## The minimum direct gap and effective hole mass of crystals that contain silicon

The table lists the calculated minimum direct gap and effective hole mass of 11 crystals that contain silicon, obtained at the WC level with GPAW 26.7.0. The atomic positions and cells came from an earlier relaxation with PBE. No calculation was needed for the mean atomic mass, which followed from each formula.

```json
[
  {"crystal": "Si3CO8 (C2/m)", "mean atomic mass (u)": 18.7, "minimum direct gap (eV)": 3.20, "hole mass (mₑ)": 1.56},
  {"crystal": "MgSiO3 (R3c)", "mean atomic mass (u)": 20.1, "minimum direct gap (eV)": 5.12, "hole mass (mₑ)": 1.79},
  {"crystal": "TiSi2O6 (C2)", "mean atomic mass (u)": 22.2, "minimum direct gap (eV)": 4.19, "hole mass (mₑ)": 2.65},
  {"crystal": "TiSiO4 (P-42_1m)", "mean atomic mass (u)": 23.3, "minimum direct gap (eV)": 1.56, "hole mass (mₑ)": 1.92},
  {"crystal": "TiSiC2 (P3m1)", "mean atomic mass (u)": 25.0, "minimum direct gap (eV)": 1.31, "hole mass (mₑ)": 0.69},
  {"crystal": "ZrSi2GeO8 (P2/m)", "mean atomic mass (u)": 29.0, "minimum direct gap (eV)": 1.39, "hole mass (mₑ)": 1.60},
  {"crystal": "ZrSiC2 (P3m1)", "mean atomic mass (u)": 35.8, "minimum direct gap (eV)": 1.15, "hole mass (mₑ)": 1.15},
  {"crystal": "HfSi2GeO8 (P2/m)", "mean atomic mass (u)": 36.3, "minimum direct gap (eV)": 1.84, "hole mass (mₑ)": 1.55},
  {"crystal": "SrSc2Si2 (P4mm)", "mean atomic mass (u)": 46.7, "minimum direct gap (eV)": 0.62, "hole mass (mₑ)": 0.79},
  {"crystal": "BaSc2Si2 (P4mm)", "mean atomic mass (u)": 56.7, "minimum direct gap (eV)": 0.69, "hole mass (mₑ)": 1.64},
  {"crystal": "HfSiC2 (P6_3mc)", "mean atomic mass (u)": 57.6, "minimum direct gap (eV)": 1.02, "hole mass (mₑ)": 0.37}
]
```

The minimum direct gap ranged from 0.62 eV for SrSc2Si2 to 5.12 eV for MgSiO3. The mean atomic mass and the minimum direct gap tended to move in opposite directions in this table. One exception was HfSi2GeO8 compared with TiSiC2. Its mean atomic mass was higher, at 36.3 u versus 25.0 u, but its minimum direct gap, at 1.84 eV, was larger than the 1.31 eV of TiSiC2. A similar departure appeared when HfSiC2 was set beside SrSc2Si2. Although the mean atomic mass of HfSiC2 was higher, at 57.6 u to 46.7 u, its minimum direct gap was larger, at 1.02 eV against 0.62 eV. For the 6 crystals that contain oxygen, the average minimum direct gap was 2.88 eV. The remaining crystals averaged 0.96 eV.